### Results for crystals that contain arsenic: maximum zone-centre phonon frequency without LO shift and volume per atom

Calculated maximum zone-centre phonon frequency without LO shift and volume per atom for 10 crystals that contain arsenic are given in the table. The calculations used SevenNet-0+D3(BJ) as implemented in SevenNet.

| crystal | structure | max. phonon at Γ, no LO shift (cm⁻¹) | volume per atom (Å³) |
|---|---|---|---|
| AsI3 | R-3 | 184 | 37.73 |
| InCdAsTe | R3m | 193 | 31.45 |
| AuBiAsBr | R3m | 262 | 31.01 |
| In3As2P | I-4m2 | 302 | 27.29 |
| In2AsP | R3m | 302 | 26.81 |
| GaAlAs2 | P3m1 | 304 | 22.88 |
| Ga3As2P | I-4m2 | 335 | 21.86 |
| Li6LaYAs4 | P2/m | 405 | 17.65 |
| TaAs | I4_1md | 228 | 17.05 |
| Al2SbAsO8 | P222 | 830 | 14.94 |

There is a general tendency for the volume per atom to be smaller in crystals whose maximum zone-centre phonon frequency without LO shift is higher, with some departures. Compare GaAlAs2 with TaAs. The maximum zone-centre phonon frequency without LO shift is 304 cm⁻¹ for GaAlAs2 and 228 cm⁻¹ for TaAs, so it is higher for GaAlAs2, yet the volume per atom of GaAlAs2, 22.88 Å³, is larger than the 17.05 Å³ of TaAs. Of the crystals listed, AsI3 has the largest volume per atom, at 37.73 Å³, while Al2SbAsO8 has the smallest, at 14.94 Å³. These results say nothing about whether all the crystals can be made, and a number of them are purely hypothetical.